The table contains 13 crystals of space group R3m together with their minimum optical phonon frequency, elastic constant C13 and formation energy, which were calculated with PBE in VASP 6.6.1.

| crystal | min. optical phonon at Γ (cm⁻¹) | C13 (GPa) | formation energy (eV/atom) |
|---|---|---|---|
| Zn3Ga2O6 | 56.44 | 97.45 | -1.59 |
| Ti2InNi2P | 122.30 | 87.87 | -0.53 |
| Al4InAs2P3 | 48.13 | 36.30 | -0.48 |
| Si3Ge | 95.56 | 33.80 | 0.02 |
| Ca2ClF3 | 93.93 | 28.76 | -3.52 |
| Al4GaSb2As3 | 37.38 | 28.53 | -0.31 |
| Ga5As4P | 43.50 | 28.03 | -0.36 |
| In5SbAsP3 | 26.23 | 27.86 | -0.18 |
| GaCuPCl | 36.61 | 26.49 | -0.43 |
| ZnCd3HgTe5 | 18.21 | 23.35 | -0.39 |
| Al2TeC | 110.40 | 22.27 | 0.03 |
| HgCdTe2 | 23.47 | 22.16 | -0.31 |
| GeSnN2 | 90.16 | 0.68 | 0.17 |

When the crystals were compared, those with a higher elastic constant C13 mostly had a lower formation energy. An exception to this was Si3Ge: its elastic constant C13 (33.80 GPa) was higher than that of GaCuPCl (26.49 GPa), but its formation energy (0.02 eV/atom) was higher than that of GaCuPCl (-0.43 eV/atom). Another exception was Al4GaSb2As3 compared with ZnCd3HgTe5. With 28.53 GPa, Al4GaSb2As3 had the higher elastic constant C13 (against 23.35 GPa for ZnCd3HgTe5), yet we obtained a higher formation energy for Al4GaSb2As3, -0.31 eV/atom against -0.39 eV/atom. Ca2ClF3 and Al4GaSb2As3 had almost the same elastic constant C13 (28.76 GPa and 28.53 GPa), but their formation energy differed clearly, at -3.52 eV/atom and -0.31 eV/atom. At the top end, the elastic constant C13 of Zn3Ga2O6 was 97.45 GPa. At the bottom end was GeSnN2, with an elastic constant C13 of 0.68 GPa.